The table lists the maximum shift of a host atom and defect formation energy of 16 point defects in crystals that contain gallium. All values were calculated with PET-OMAD-S+D3(BJ) in UPET.

| crystal | crystal structure | defect | max. shift of a host atom (Å) | defect formation energy (eV) |
|---|---|---|---|---|
| Ga3AlAs4 | P3m1 | Al-on-Ga antisite (site 1 of 3), cell of 32 atoms | 0.00 | -0.17 |
| AlGa2AsP2 | P3m1 | Al-on-Ga antisite (next to 3 As and 1 P), cell of 24 atoms | 0.01 | -0.17 |
| AlGa6P4N3 | R3m | Al-on-Ga antisite (site 2 of 6), cell of 42 atoms | 0.03 | -0.20 |
| AlGa2As3 | Cm | Al vacancy (site 1 of 2), cell of 23 atoms | 0.37 | 3.42 |
| Ga4As3P | Amm2 | As vacancy (site 1 of 2), −1.5% biaxial strain in the (001) plane, cell of 47 atoms | 0.50 | 2.76 |
| Ga2AsP | R3m | Ga vacancy (next to 1 As and 3 P), cell of 27 atoms | 0.59 | 3.92 |
| YSc4GaN6 | P2/m | N vacancy (site 4 of 4), cell of 23 atoms | 0.15 | 4.43 |
| AlGa2InS6 | R3 | In interstitial, cell of 31 atoms | 0.50 | 1.50 |
| Al2GaInSe6 | R3 | H interstitial, cell of 31 atoms | 0.31 | 0.56 |
| GaIn2N3 | Pm | Ga interstitial, cell of 25 atoms | 2.02 | 4.84 |
| GaSb | wurtzite | Ga vacancy, cell of 35 atoms | 0.45 | 1.68 |
| Ga2SbAs | P-4m2 | As-on-Ga antisite, cell of 32 atoms | 0.12 | 1.49 |
| GaIn3Sb4 | Amm2 | Sb vacancy (next to 2 Ga and 2 In), cell of 31 atoms | 0.74 | 2.48 |
| GaCuSe2 | I-42d | Ga-on-Cu antisite, cell of 32 atoms | 0.13 | 1.21 |
| Ga4Te3S | P3m1 | Ga vacancy (site 1 of 4), −2% biaxial strain in the (0001) plane, cell of 31 atoms | 0.89 | 1.64 |
| AlGaInP3 | Imm2 | In-on-Ga antisite, cell of 30 atoms | 0.16 | 0.43 |

The maximum shift of a host atom and the defect formation energy mostly rise together. A crystal with a larger maximum shift of a host atom usually has a higher defect formation energy. Not every pair follows the trend. Take the Ga vacancy in Ga4Te3S and the N vacancy in YSc4GaN6, with a maximum shift of a host atom of 0.89 Å and 0.15 Å. The defect formation energy values are 1.64 eV and 4.43 eV. So the defect formation energy of the Ga vacancy in Ga4Te3S is lower, against the trend. Of all the crystals, the Ga interstitial in GaIn2N3 has the largest maximum shift of a host atom. It is 2.02 Å. At the other end stands the Al-on-Ga antisite in Ga3AlAs4, with 0.00 Å. All defects here are neutral, and the energies refer to exchange of atoms with the pure elements.